The table lists the shear modulus and formation energy of 9 crystals of space group C2/m, calculated with PET-OMAD-S in UPET.

```
crystal     shear modulus (GPa)  formation energy (eV/atom)
Ta2Nb3VC6                154.12                       -0.61
Mo6C5                    150.70                       -0.06
Mg6SbAsP2                 30.01                       -0.40
CaAsP2                    30.00                       -0.62
GaAlSb2                   24.24                        0.04
ZrPtSn2S8                 23.36                       -0.67
Al5Ga2                    22.02                        0.01
MgAu2SnSe4                15.03                       -0.33
Tl2PbSe3                  10.30                       -0.34
```

Among these crystals, the formation energy is highest for GaAlSb2 (0.04 eV/atom) and lowest for ZrPtSn2S8 (-0.67 eV/atom). Within this table, the formation energy cannot be read from the shear modulus.

Calculations of this kind do not show whether all of these crystals can be made. Some of them exist only on paper.